**Surface energy and mean nearest-neighbour distance for films with (100) faces**

Below you will find 15 films with (100) faces. Their surface energy and mean nearest-neighbour distance were computed with EAM in LAMMPS.

| crystal | crystal structure | film | surface energy (J/m²) | mean nearest-neighbour distance (Å) |
|---|---|---|---|---|
| Fe3Ni2(100) | C2/m | 5.8 Å | 1.94 | 2.389 |
| Fe3Co2Ni(100) | Cmmm | 5.8 Å | 1.70 | 2.431 |
| FeNi3(100) | I4/mmm | 7.0 Å | 1.82 | 2.433 |
| CoCu4(100) | C2/m | 11.0 Å | 1.80 | 2.495 |
| Fe2Co5(100) | C2/m | 12.2 Å | 1.98 | 2.496 |
| NiCu6(100) | C2/m | 8.4 Å | 2.22 | 2.520 |
| NiPd(100) | C2/m | 17.4 Å | 1.55 | 2.564 |
| TiCu(100) | P4/nmm | 7.8 Å | 1.69 | 2.600 |
| TiCu2Mo(100) | Pmn2_1 | 8.8 Å | 1.35 | 2.606 |
| PdPt(100) | C2/m | 9.1 Å | 1.87 | 2.664 |
| TaW5(100) | P2/m | 8.2 Å | 3.18 | 2.680 |
| WMo2(100) | Fmmm | 7.8 Å | 2.66 | 2.716 |
| WMo(100) | Cmmm | 9.4 Å | 2.77 | 2.723 |
| TiAl2(100) | Cmmm | 7.9 Å | 1.05 | 2.803 |
| Au5Pt(100) | C2/m | 21.2 Å | 0.33 | 2.820 |

The surface energy ranges from 0.33 J/m² for Au5Pt(100) up to 3.18 J/m² for TaW5(100). We do not see any clear link between surface energy and mean nearest-neighbour distance for these crystals. Averaged over the 3 crystals that contain tungsten, the surface energy is 2.87 J/m², compared with 1.61 J/m² for the rest.